Table of band gaps for crystals that contain phosphorus

For 15 crystals that contain phosphorus, band gaps as calculated with PBE0@PBE using GPAW. Crystal structures relaxed with PBEsol before these calculations. The mean atomic mass is not calculated but taken from the formula.

```
crystal      structure  band gap (eV)  mean atomic mass (u)
AlInAsP             Pm           2.39                    62
SnPBr               Cm           1.54                    77
Al2Ga4As5P          Cm           2.43                    62
Al2Ga2As3P          Pm           2.43                    56
MgZnPI              Pc           2.48                    62
Al2Ga3Sb3P2         Cm           1.65                    69
Al3As2P             Cm           2.71                    44
Al6SbAsP4           Cm           2.39                    40
NaPF6            Fm-3m          10.42                    21
Ca3AsPO8           R3m           7.10                    27
Al2AsP           P-4m2           2.76                    40
Na3PS4           I-43m           4.10                    29
Al3AsP2             Cm           3.10                    36
Al3GaP4          P-43m           2.93                    34
Ga4As3P          I-42m           2.33                    67
```

Crystals with a higher mean atomic mass mostly have a smaller band gap. For MgZnPI the mean atomic mass is higher than for Al6SbAsP4 (62 u, 40 u), but the band gap is larger (2.48 eV, 2.39 eV). The largest band gap belongs to NaPF6 at 10.42 eV, the smallest band gap to SnPBr at 1.54 eV.

Some of these crystals exist only on paper, and calculations of this kind cannot tell whether they can be made.